Shear modulus and volume per atom of crystals that contain germanium

For 15 crystals that contain germanium, the shear modulus and volume per atom were calculated with PET-OMat-S using UPET 0.3.1 and are given below.

```
crystal,structure,shear modulus (GPa),volume per atom (Å³)
Ge4SnTe4S,Cm,16.69,28.11
CuAgHgGeSe4,Ama2,12.53,26.01
Zn2GeSnAs4,Ama2,29.09,25.06
SiGe,P-6m2,51.68,22.00
AlGeP,P3m1,46.25,21.85
Ta2Nb2WGe5,R-3m,32.66,18.11
Cu3Ag3GeSn,Pmm2,20.91,16.33
HfTiSi3Ge,Cm,80.19,15.83
TiWSi2Ge2,F222,112.69,14.72
NiPtSiGe,P2_1,45.16,14.42
Nb3Co3SiGe2,P-62m,86.24,14.10
GaCo4Ge3,Pmc2_1,69.38,13.34
Co3SiGe,P-6m2,56.38,12.53
Fe6SiGe,P4/mmm,68.19,11.70
FeNi4GeO8,F-43m,61.24,10.35
```

Among the crystals listed, TiWSi2Ge2 has the highest shear modulus, at 112.69 GPa, and CuAgHgGeSe4 the lowest, at 12.53 GPa. As a rule, crystals whose volume per atom is larger have a lower shear modulus. One departure is seen for TiWSi2Ge2, whose volume per atom of 14.72 Å³ is larger than the 10.35 Å³ of FeNi4GeO8, while its shear modulus of 112.69 GPa is higher than the 61.24 GPa of FeNi4GeO8. A mean shear modulus of 22.23 GPa is found for the 3 crystals that contain tin. The others average 60.22 GPa.

Calculations of this kind do not show whether all of these crystals can be made, and some of them exist only on paper.